Crystals that contain copper: maximum atomic spin moment and volume per atom

For 10 crystals that contain copper I ran PBE+U calculations in VASP 6.6.1. The table shows the resulting maximum atomic spin moment and volume per atom.

| crystal | max. spin moment of an atom (μB) | volume per atom (Å³) |
|---|---|---|
| K4FeCuF8 (P4/mmm) | 3.82 | 16.42 |
| VCrCuO4 (Imma) | 3.66 | 12.40 |
| LiVCu2F7 (C2/c) | 1.88 | 13.12 |
| EuCu5Ag (Pnma) | 6.70 | 16.20 |
| V2Cu6O7 (P2_1/c) | 1.12 | 12.55 |
| Li2CoCuO3 (P4_2/mnm) | 2.07 | 10.28 |
| Al4CdCuO8 (F-43m) | 0.52 | 10.32 |
| RbFeCuF6 (C2/c) | 4.39 | 16.15 |
| Rb2CoCuF6 (C2/m) | 2.83 | 15.24 |
| CaV4Cu3O12 (C2/m) | 1.03 | 10.15 |

The maximum atomic spin moment ranges from 0.52 μB for Al4CdCuO8 up to 6.70 μB for EuCu5Ag. In general, the maximum atomic spin moment and the volume per atom go up together here. Where the maximum atomic spin moment is larger, the volume per atom tends to be larger too. I'd point to VCrCuO4 and LiVCu2F7 as one exception. The maximum atomic spin moment is 3.66 μB for VCrCuO4 and 1.88 μB for LiVCu2F7, while the volume per atom is 12.40 Å³ for VCrCuO4 and 13.12 Å³ for LiVCu2F7, so the volume per atom of VCrCuO4 is smaller despite its larger maximum atomic spin moment. Averaged over the 5 crystals that contain oxygen, the maximum atomic spin moment is 1.68 μB. For the rest it is 3.92 μB.